## Calculated surface energy and mean nearest-neighbour distance, films with (001) faces

Below are 20 films with (001) faces with their surface energy and mean nearest-neighbour distance. All values are calculated: SevenNet-l3i5, run in SevenNet 0.13.0.

| crystal | crystal structure | film | surface energy (J/m²) | mean nearest-neighbour distance (Å) |
|---|---|---|---|---|
| TiN(001) | rock salt | 18.9 Å | 1.6 | 2.094 |
| FeCo(001) | Imma | 4.0 Å | 1.9 | 2.294 |
| ScAs(001) | rock salt | 13.5 Å | 0.6 | 2.709 |
| MoO2(001) | P4_2/mnm | 8.0 Å | 1.9 | 1.940 |
| Fe4Co(001) | I4/mmm | 21.4 Å | 2.6 | 2.420 |
| Mg4ZnO5(001) | Immm | 15.1 Å | 2.1 | 2.087 |
| Al12Mo(001) | Im-3 | 11.3 Å | 1.0 | 2.715 |
| MnP(001) | Pnma | 11.7 Å | 1.7 | 2.258 |
| RuO2(001) | rutile | 15.5 Å | 2.0 | 1.939 |
| BaO(001) | rock salt | 8.2 Å | 0.3 | 2.717 |
| SrSi(001) | Cmcm | 10.1 Å | 0.6 | 2.821 |
| NbC(001) | rock salt | 6.7 Å | 1.8 | 2.194 |
| ZrHfO4(001) | P2_1 | 15.6 Å | 1.9 | 2.072 |
| Ba2HfO4(001) | I4/mmm | 20.3 Å | 0.5 | 2.283 |
| Sb3N5(001) | Cmcm | 5.2 Å | 1.5 | 2.043 |
| Mn2As(001) | P4/nmm | 19.0 Å | 1.2 | 2.450 |
| RbF(001) | rock salt | 8.6 Å | 0.2 | 2.841 |
| GeO2(001) | rutile | 4.4 Å | 2.0 | 1.786 |
| LiAlO2(001) | P4_12_12 | 6.3 Å | 1.6 | 1.755 |
| LaMnSi2(001) | Cmcm | 4.0 Å | 1.4 | 2.565 |

Fe4Co(001) has the highest surface energy in the table, 2.6 J/m². RbF(001) has the lowest, 0.2 J/m². The mean nearest-neighbour distance and the surface energy tend to move in opposite directions here. Compare Fe4Co(001) and LiAlO2(001). The mean nearest-neighbour distance of Fe4Co(001) is larger (2.420 Å against 1.755 Å), but its surface energy, 2.6 J/m², is higher than that of LiAlO2(001), 1.6 J/m². I see one more departure in FeCo(001) and Sb3N5(001). Although FeCo(001) has the larger mean nearest-neighbour distance at 2.294 Å (Sb3N5(001): 2.043 Å), the surface energy of FeCo(001) is higher, at 1.9 J/m² compared with 1.5 J/m² for Sb3N5(001). Compare Fe4Co(001) and Mn2As(001): mean nearest-neighbour distance 2.420 Å and 2.450 Å, nearly equal. Surface energy 2.6 J/m² and 1.2 J/m², clearly apart.